Crystals of space group Amm2: density and transverse speed of sound

This table gives calculated values of the density and transverse speed of sound for 6 crystals of space group Amm2. The calculations used PBEsol as implemented in GPAW.

```
crystal	density (g/cm³)	transverse speed of sound (km/s)
In2IBr	5.60	1.3
Zn3CdO4	5.79	2.1
TaNbB2	11.01	4.5
Si7Sn	3.02	4.2
Al2In2BiP3	4.80	2.5
ScNbPb2O6	7.86	2.5
```

In this table, the density and the transverse speed of sound show no clear relation to each other. Of the crystals in the table, TaNbB2 has the highest density at 11.01 g/cm³, and Si7Sn has the lowest, at 3.02 g/cm³.